A look at the density of states near the Fermi level and Fermi velocity of crystals that contain chromium

I ran revPBE calculations in GPAW for 7 crystals that contain chromium, and the table collects the resulting density of states near the Fermi level and Fermi velocity. The geometries were relaxed beforehand, using PBEsol. The mean atomic mass is not a result of the calculations. I read it off the formula.

| crystal | mean atomic mass (u) | DOS within 0.2 eV of the Fermi level (states/eV per atom) | mean Fermi velocity (×10⁵ m/s) |
|---|---|---|---|
| MgCrPBr (Pmm2) | 46.8 | 0.40 | 2.773 |
| CrCdSe2 (R3m) | 80.6 | 0.52 | 2.958 |
| CrB (Cmcm) | 31.4 | 0.66 | 3.412 |
| CrWN2 (Pmm2) | 66.0 | 0.62 | 3.393 |
| CrCdTe2 (R3m) | 104.9 | 0.50 | 3.553 |
| TiCrCN (R3m) | 31.5 | 0.66 | 2.694 |
| CrN (rock salt) | 33.0 | 1.21 | 2.282 |

I see a general tendency for the mean atomic mass to be lower when the density of states near the Fermi level is higher. It is a tendency, not a law. The tendency does not hold for CrCdSe2 compared with MgCrPBr. Although the density of states near the Fermi level of CrCdSe2 is higher (0.52 states/eV per atom against 0.40 states/eV per atom), its mean atomic mass, 80.6 u, is higher than the 46.8 u of MgCrPBr.